This page gives calculated formation energy and isotopically pure lattice thermal conductivity at 300 K for 10 crystals of space group R3m. The calculations were done in UPET 0.3.1 at the PET-MAD-S 1.6 level. Keep in mind that the mean atomic mass is worked out from the formula alone.

```
crystal,mean atomic mass (u),formation energy (eV/atom),"lattice thermal conductivity at 300 K, single isotopes (W/(m K))"
Al4AsP3,34,-0.701,59.78
Ge2SnN4,46,0.033,23.22
Zn5Cd2S7,55,-0.941,8.94
Si3Ge5,56,0.007,40.14
Al3In2As3P2,60,-0.516,21.92
Si3Ge4Pb,73,0.136,17.44
Zn5Cd2Se7,79,-0.818,6.24
Ge5Sn3,90,0.080,10.13
Zn5Cd2Te7,103,-0.572,6.20
In7Sb6As,115,-0.248,10.82
```

The highest isotopically pure lattice thermal conductivity at 300 K in the table belongs to Al4AsP3 (59.78 W/(m K)), the lowest isotopically pure lattice thermal conductivity at 300 K to Zn5Cd2Te7 (6.20 W/(m K)). On the whole, the isotopically pure lattice thermal conductivity at 300 K and the mean atomic mass move in opposite directions: a higher isotopically pure lattice thermal conductivity at 300 K tends to come with a lower mean atomic mass.

Si3Ge4Pb and Zn5Cd2S7 go the other way. Although the isotopically pure lattice thermal conductivity at 300 K of Si3Ge4Pb (17.44 W/(m K)) is higher than that of Zn5Cd2S7 (8.94 W/(m K)), the mean atomic mass of Si3Ge4Pb (73 u) is higher than that of Zn5Cd2S7 (55 u). The isotopically pure lattice thermal conductivity at 300 K decreases steadily as we step down the group: Zn5Cd2S7 8.94 W/(m K), Zn5Cd2Se7 6.24 W/(m K), Zn5Cd2Te7 6.20 W/(m K). If we split the table, the 3 crystals that contain cadmium average 7.13 W/(m K) in isotopically pure lattice thermal conductivity at 300 K, and the remaining ones 26.21 W/(m K).